### Maximum gap near the Fermi level, distance to the site's neighbours and change in volume per atom in point defects in crystals that contain oxygen, calculated values

We tabulate the maximum gap near the Fermi level, distance to the site's neighbours and change in volume per atom for 10 point defects in crystals that contain oxygen. Every entry was calculated. The method is r2SCAN+D3(BJ), and the program is VASP.

```
crystal    crystal structure                      defect  max. gap near the Fermi level (eV)  mean distance to neighbours (Å)  change in volume (%)
AgIO4                  I-42m   S-doped, cell of 24 atoms                               1.961                            1.486                  −5.1
InBrO                   Pmmn                       25% S                               1.302                            2.577                  −1.5
PbO                   P4/nmm                    12.5% Ag                               0.785                            2.132                  −1.4
Bi2BrClO2               P4mm  Cd-doped, cell of 24 atoms                               2.921                            2.379                  −1.1
NbI2O                     C2                      25% Ta                               1.014                            1.941                  −0.5
Mg3ZnO4                 R-3m                    16.7% Al                               3.230                            1.951                   0.6
SiGe3O8                 C2/m                    11.1% Ga                               3.297                            1.942                   0.9
CaH2O2                 P-3m1   N-doped, cell of 30 atoms                               3.452                            1.024                   1.2
AlClO                   Pmmn   F-doped, cell of 24 atoms                               3.158                            2.226                   3.2
Mg2H2O3                P-3m1   F-doped, cell of 28 atoms                               3.553                            2.251                  24.3
```

Crystals with a larger change in volume per atom mostly have a larger maximum gap near the Fermi level as well. This is a tendency, not a strict rule. An exception: PbO with 12.5% Ag has a change in volume per atom of −1.4 %, above the −5.1 % of S-doped AgIO4. Its maximum gap near the Fermi level, 0.785 eV, is smaller than the 1.961 eV of S-doped AgIO4. The largest maximum gap near the Fermi level belongs to F-doped Mg2H2O3, with 3.553 eV. The smallest belongs to PbO with 12.5% Ag, with 0.785 eV.